Take 9 crystals of space group R3m. Their volume per atom and formation energy were worked out with PBEsol in VASP, and that is what the table shows. We didn't calculate the mean atomic mass. You can read it off the chemical formula.

\begin{tabular}{lrrr}
\hline
crystal & mean atomic mass (u) & volume per atom (Å³) & formation energy (eV/atom) \\
\hline
Al2Cu4Pt & 71.9 & 13.2 & -0.06 \\
CsS3Br & 61.8 & 32.8 & -0.41 \\
AlIn6Sb7 & 112.0 & 33.9 & -0.07 \\
Al7GaAu4 & 87.2 & 18.0 & -0.43 \\
InCdPS & 72.6 & 25.1 & -0.40 \\
Ga2In5As6N & 84.1 & 24.7 & -0.10 \\
ScCdSbS & 77.8 & 29.3 & -0.55 \\
ZnPbS2 & 84.2 & 25.5 & -0.49 \\
TiTa2NbC4 & 68.8 & 10.7 & -0.75 \\
\hline
\end{tabular}

In this table the mean atomic mass and the formation energy don't show any clear relation to each other. With mean atomic masses of 71.9 u and 72.6 u, Al2Cu4Pt and InCdPS are practically level, while their formation energies, −0.06 eV/atom and −0.40 eV/atom, differ clearly. Of the crystals here, 3 contain aluminium. Their mean formation energy is −0.19 eV/atom, against −0.45 eV/atom for the others. If you run down the column, Al2Cu4Pt has the highest formation energy at −0.06 eV/atom, and TiTa2NbC4 has the lowest at −0.75 eV/atom.